### Calculated defect formation energy, outward shift of the neighbours, maximum shift of a host atom and gap between filled and empty levels for point defects in crystals that contain nitrogen

We calculate the defect formation energy, outward shift of the neighbours, maximum shift of a host atom and gap between filled and empty levels of 10 point defects in crystals that contain nitrogen with r2SCAN in VASP 6.6.1 and collect the values in the table below.

\begin{tabular}{lrrrrrr}
\hline
crystal & crystal structure & defect & defect formation energy (eV) & mean outward shift of neighbours (Å) & max. shift of a host atom (Å) & gap between filled and empty levels (eV) \\
\hline
Ga5InN6 & P3m1 & N vacancy (site 1 of 6), cell of 35 atoms & 3.5 & -0.070 & 0.27 & 0.0 \\
Ga2PN & P3m1 & N vacancy (site 1 of 2), cell of 31 atoms & 2.8 & 0.005 & 0.29 & 0.0 \\
AlIn5N6 & P3m1 & Al-on-In antisite (site 4 of 5), cell of 36 atoms & -2.9 & -0.217 & 0.24 & 0.3 \\
Sc3GaIn4N8 & P3m1 & In-on-Sc antisite (site 2 of 3), cell of 48 atoms & 3.8 & 0.065 & 0.13 & 1.1 \\
ScAl2InN4 & P3m1 & N vacancy (next to 3 Al and 1 Sc), cell of 31 atoms & 5.0 & 0.017 & 0.12 & 0.0 \\
Al3B5N8 & Cm & B-on-Al antisite (site 2 of 3), cell of 32 atoms & 0.1 & -0.146 & 0.16 & 3.5 \\
Y2ScAlN4 & R3m & Sc vacancy, cell of 31 atoms & 9.9 & 0.122 & 0.14 & 0.0 \\
Hf2N2O & I4/mmm & Hf vacancy, cell of 24 atoms & 14.8 & 0.087 & 0.11 & 0.0 \\
InAlN2 & P3m1 & Al-on-In antisite, cell of 36 atoms & -3.4 & -0.203 & 0.23 & 1.6 \\
KH2N & P2\_1/m & H vacancy, cell of 31 atoms & 2.2 & 0.135 & 0.83 & 1.4 \\
\hline
\end{tabular}

A larger outward shift of the neighbours tends to go with a higher defect formation energy. The H vacancy in KH2N breaks the pattern relative to the N vacancy in ScAl2InN4. Its outward shift of the neighbours is larger (0.135 Å against 0.017 Å), and still its defect formation energy is lower (2.2 eV against 5.0 eV). We split the table: the 5 crystals that contain aluminium average -0.085 Å in outward shift of the neighbours, the others 0.044 Å. The H vacancy in KH2N has the largest outward shift of the neighbours in the table, 0.135 Å, and the Al-on-In antisite in AlIn5N6 the smallest, -0.217 Å. The defects are neutral, and their energies refer to atoms exchanged with the pure elements.